**Notes on densities of states near the Fermi level in crystals that contain silicon**

Table of densities of states near the Fermi level, calculated with WC in Quantum ESPRESSO, covering 8 crystals that contain silicon. Structures were relaxed beforehand with r2SCAN. The column of mean atomic mass was worked out from the formulae, not calculated.

```
crystal      structure  mean atomic mass (u)  DOS within 0.2 eV of the Fermi level (states/eV per atom)
Cu2SiO4          I-42m                    31                                                       0.38
Ni3IrSi2Ge2         Pm                    71                                                       0.29
NiPdPtSi6         Imm2                    59                                                       0.29
NiPtSi2         Pmn2_1                    77                                                       0.29
Si2GeSnC2         Imm2                    45                                                       0.26
Pt2SiGe         Pmc2_1                   123                                                       0.25
Zn3SiSe           P3m1                    61                                                       0.18
CoNiPdSi6         Imm2                    44                                                       0.17
```

Cu2SiO4 has the highest density of states near the Fermi level, at 0.38 states/eV per atom. CoNiPdSi6 has the lowest, at 0.17 states/eV per atom. The mean atomic mass does not follow the density of states near the Fermi level in any obvious way across these crystals.